Table of band gaps for 6 crystals of space group R3m. The calculations were done in the unnamed code with HISS. Before these calculations, all structures had been relaxed with r2SCAN. The mean atomic mass is not a calculated result. It follows directly from the formula.

| crystal | mean atomic mass (u) | band gap (eV) |
|---|---|---|
| Al3GaInP5 | 42 | 2.1 |
| Al3GaInAs5 | 64 | 1.6 |
| Zn2CdHgSe4 | 95 | 1.4 |
| Ga4BSb2As3 | 76 | 0.7 |
| Ti2InN | 56 | 0.0 |
| In2B3As2P3 | 50 | 0.0 |

There is no obvious pattern linking band gap to mean atomic mass among these crystals. If we group the 3 crystals that contain gallium on their own, their band gap averages 1.5 eV. The others average 0.5 eV.

Keep in mind that these calculations say nothing about whether every crystal here can actually be made. Some exist only on paper.